The table lists 20 germanium-doped crystals together with their distance to the site's neighbours and change in volume per atom. All values were calculated with PET-OMat-S in UPET 0.3.1.

```
crystal	crystal structure	defect	mean distance to neighbours (Å)	change in volume (%)
Li2SiO3	Cmc2_1	Ge-doped, cell of 36 atoms	1.7799	1.5
Ga2InAsP2	P3m1	Ge-doped, cell of 24 atoms	2.5040	1.1
AlIn2As3	Imm2	Ge-doped, cell of 30 atoms	2.5204	0.7
Al5Mo	P6_322	Ge-doped, cell of 36 atoms	2.7995	0.1
In2PN	P-4m2	Ge-doped, cell of 32 atoms	2.6153	0.9
Ga3In4AsP6	Cm	Ge-doped, cell of 28 atoms	2.5376	1.0
Sc4Ir7Si6	Im-3m	Ge-doped, cell of 34 atoms	2.5839	0.4
InBP2	P-4m2	Ge-doped, cell of 32 atoms	2.3764	-1.4
Al2Ga3Sb5	R3m	Ge-doped, cell of 30 atoms	2.7250	0.6
TaNbP2	Cm	Ge-doped, cell of 36 atoms	2.6080	0.7
Al5SbAs2P2	R3m	Ge-doped, cell of 30 atoms	2.5126	0.7
ThAl2	cubic Laves	Ge-doped, cell of 24 atoms	2.9098	-0.3
Sn3N4	P6_3/m	Ge-doped, cell of 28 atoms	2.3928	4.6
Al6Sb5As	Pm	Ge-doped, cell of 24 atoms	2.4848	-1.6
Ba2SnO4	I4/mmm	Ge-doped, cell of 35 atoms	1.9840	-2.0
Zr5Si3	P6_3/mcm	Ge-doped, cell of 48 atoms	2.9576	0.2
AlGaSbAs	R3m	Ge-doped, +2% biaxial strain in the (0001) plane, cell of 28 atoms	2.5230	0.1
Al6AsP5	Cm	Ge-doped, cell of 36 atoms	2.4334	1.2
Al3AsPN	Imm2	Ge-doped, cell of 30 atoms	2.3687	0.1
LiBeAs	P4/nmm	Ge-doped, cell of 24 atoms	2.3475	-0.4
```

- Look at the column for the change in volume per atom. Its largest entry, 4.6 %, is that of Ge-doped Sn3N4. Its smallest entry, -2.0 %, is that of Ge-doped Ba2SnO4.
- Does the distance to the site's neighbours follow the change in volume per atom? For these crystals, no clear pattern emerges.
- Split the table into two groups. The 3 crystals that contain nitrogen have a mean change in volume per atom of 1.9 %. The others have a mean of 0.2 %.